Listed are 15 films that contain copper with their density of states near the Fermi level and work function, as calculated by PBE in SIESTA 5.4.2. Structures relaxed previously with PBEsol were used for these calculations.

| crystal | crystal structure | film | DOS within 0.2 eV of the Fermi level (states/eV per atom) | work function (eV) |
|---|---|---|---|---|
| Al3Cu4(11-20) | R-3m | 6.7 Å | 0.331 | 4.0 |
| AlInCu(110) | Fmmm | 8.8 Å | 0.372 | 3.7 |
| Cu3Pt2(10-11) | R-3m | 9.2 Å | 0.681 | 4.9 |
| Cu2GeSe4(101) | I-42m | 14.3 Å | 0.660 | 5.3 |
| CuAu(110) | P4/mmm | 12.0 Å | 0.297 | 4.7 |
| CoCu3(001) | C2/c | 5.3 Å | 0.888 | 4.4 |
| CoNiCu(110) | I4mm | 7.0 Å | 1.062 | 4.5 |
| NiCu2Pt(110) | Pmm2 | 8.5 Å | 1.079 | 5.2 |
| ZrHfCu(100) | I4mm | 4.7 Å | 1.313 | 3.0 |
| CuPtSn2(11-20) | P-3m1 | 4.1 Å | 0.397 | 4.1 |
| TiCuRu2(110) | P4/mmm | 8.7 Å | 1.137 | 4.1 |
| NiCu5(100) | C2/m | 12.2 Å | 0.456 | 4.8 |
| LaCu2Ge2(100) | I4/mmm | 8.4 Å | 0.501 | 3.7 |
| Al2CuRu(110) | Cmme | 6.4 Å | 0.502 | 4.5 |
| Ni2CuSn(100) | Ama2 | 6.4 Å | 0.673 | 4.5 |

The density of states near the Fermi level is highest for ZrHfCu(100), with 1.313 states/eV per atom, and lowest for CuAu(110), with 0.297 states/eV per atom. The work function and the density of states near the Fermi level do not appear to be related in any clear way here. The 3 crystals that contain aluminium have a mean density of states near the Fermi level of 0.402 states/eV per atom, the others one of 0.762 states/eV per atom.